### Calculated static permittivity, electronic permittivity, maximum zone-centre phonon frequency without LO shift and formation energy for crystals of space group Pa-3

This entry recorded the static permittivity, electronic permittivity, maximum zone-centre phonon frequency without LO shift and formation energy of 6 crystals of space group Pa-3. All values were calculated at the PBEsol level with VASP 6.6.1.

| crystal | static relative permittivity | electronic relative permittivity | max. phonon at Γ, no LO shift (cm⁻¹) | formation energy (eV/atom) |
|---|---|---|---|---|
| GeN2 | 15.8 | 7.319 | 993 | 0.02 |
| MgH2 | 33.3 | 4.807 | 1296 | -0.19 |
| CdS2 | 14.4 | 8.044 | 488 | -0.37 |
| CdO2 | 9.8 | 4.545 | 865 | -0.60 |
| PtP2 | 22.1 | 18.689 | 496 | -0.78 |
| MgF2 | 9.6 | 2.104 | 459 | -3.52 |

Crystals with a higher formation energy tended to have a higher maximum zone-centre phonon frequency without LO shift as well. The tendency did not hold for GeN2 and MgH2. With a higher formation energy (0.02 eV/atom against -0.19 eV/atom), GeN2 nevertheless had the lower maximum zone-centre phonon frequency without LO shift of the two (993 cm⁻¹ against 1296 cm⁻¹). Of the crystals listed, GeN2 had the highest formation energy, 0.02 eV/atom, and MgF2 had the lowest formation energy, -3.52 eV/atom.